Calculation record: minimum direct gaps of crystals of space group R-3

The following table holds the minimum direct gaps of 13 crystals of space group R-3. The values come from calculations in VASP with LAK. Before these calculations, all structures had been relaxed with PBE. The calculations do not determine the mean atomic mass, which the formula gives.

| crystal | mean atomic mass (u) | minimum direct gap (eV) |
|---|---|---|
| MgSiO3 | 20.08 | 7.03 |
| Al2O3 | 20.39 | 6.80 |
| Li8HfO6 | 22.00 | 6.47 |
| Li8PbO6 | 23.91 | 3.06 |
| RbAsF6 | 34.30 | 5.85 |
| GaInO3 | 46.51 | 2.61 |
| La2ZnNiO6 | 49.79 | 1.61 |
| AgSbO3 | 55.53 | 0.66 |
| In2O3 | 55.53 | 1.88 |
| TaAg2SbO6 | 61.44 | 2.44 |
| TaCd2BiO6 | 71.07 | 2.53 |
| TlSbO3 | 74.83 | 3.04 |
| Hf8O13 | 77.90 | 1.06 |

- The minimum direct gap is largest for MgSiO3, at 7.03 eV, and smallest for AgSbO3, at 0.66 eV.
- In most cases, a higher mean atomic mass goes with a smaller minimum direct gap.
- Compared with La2ZnNiO6, TlSbO3 has a higher mean atomic mass (74.83 u against 49.79 u) but a minimum direct gap that is larger (3.04 eV against 1.61 eV). This pair runs against the tendency.